### Computed minimum optical phonon frequency, density, formation energy and lattice parameter a of crystals of space group P-43m that contain selenium

For 10 crystals of space group P-43m that contain selenium, the minimum optical phonon frequency, density, formation energy and lattice parameter a given here were computed with PBEsol, using GPAW 26.7.0.

| crystal | min. optical phonon at Γ (cm⁻¹) | density (g/cm³) | formation energy (eV/atom) | a (Å) |
|---|---|---|---|---|
| Mg4Se3S | 77 | 3.0 | -1.26 | 5.864 |
| NbCu3Se4 | 75 | 5.7 | -0.49 | 5.600 |
| TaCu3Se4 | 73 | 6.5 | -0.48 | 5.609 |
| Mg3Ag2Se4 | 40 | 4.5 | -0.76 | 6.067 |
| Zn4TeSe3 | 63 | 5.5 | -0.58 | 5.742 |
| RbK3Na4Se4 | 40 | 2.6 | -1.00 | 7.293 |
| Hg4TeSe3 | 16 | 8.0 | -0.21 | 6.242 |
| Cd4TeSe3 | 39 | 5.7 | -0.51 | 6.173 |
| Cd4Se3S | 42 | 5.5 | -0.58 | 6.008 |
| Mg4TeSe3 | 64 | 3.4 | -1.10 | 6.060 |

At 77 cm⁻¹, the minimum optical phonon frequency of Mg4Se3S is the highest listed, whereas that of Hg4TeSe3, at 16 cm⁻¹, is the lowest. The minimum optical phonon frequency and the lattice parameter a largely move against each other, and a smaller lattice parameter a is found mostly among the crystals whose minimum optical phonon frequency is higher. Not every pair follows it, however. For Mg4Se3S the minimum optical phonon frequency is 77 cm⁻¹ and for TaCu3Se4 it is 73 cm⁻¹, so Mg4Se3S has the higher minimum optical phonon frequency, but its lattice parameter a of 5.864 Å is larger than the 5.609 Å found for TaCu3Se4. In the sequence Zn4TeSe3 63 cm⁻¹, Cd4TeSe3 39 cm⁻¹, Hg4TeSe3 16 cm⁻¹, only one element changes, descending its group, and the minimum optical phonon frequency goes down each time.